### Computed formation energy, density and lattice parameter a for crystals of the CsCl type that contain bismuth

The table below lists the formation energy, density and lattice parameter a of 6 crystals of the CsCl type that contain bismuth. All values were calculated with PET-MAD-S 1.6 in UPET.

| crystal | formation energy (eV/atom) | density (g/cm³) | a (Å) |
|---|---|---|---|
| LaBi | -1.018 | 8.64 | 4.059 |
| PbBi | 0.106 | 10.94 | 3.982 |
| TlBi | 0.113 | 11.12 | 3.952 |
| ThBi | -0.719 | 11.95 | 3.943 |
| GaBi | 0.265 | 9.13 | 3.701 |
| PdBi | -0.180 | 12.32 | 3.490 |

The lattice parameter a and the density tended to move in opposite directions: where the lattice parameter a was larger, the density was usually lower. This did not hold for TlBi and GaBi. The lattice parameter a of TlBi, 3.952 Å, exceeded that of GaBi, 3.701 Å, but the density of TlBi was higher, at 11.12 g/cm³ against 9.13 g/cm³.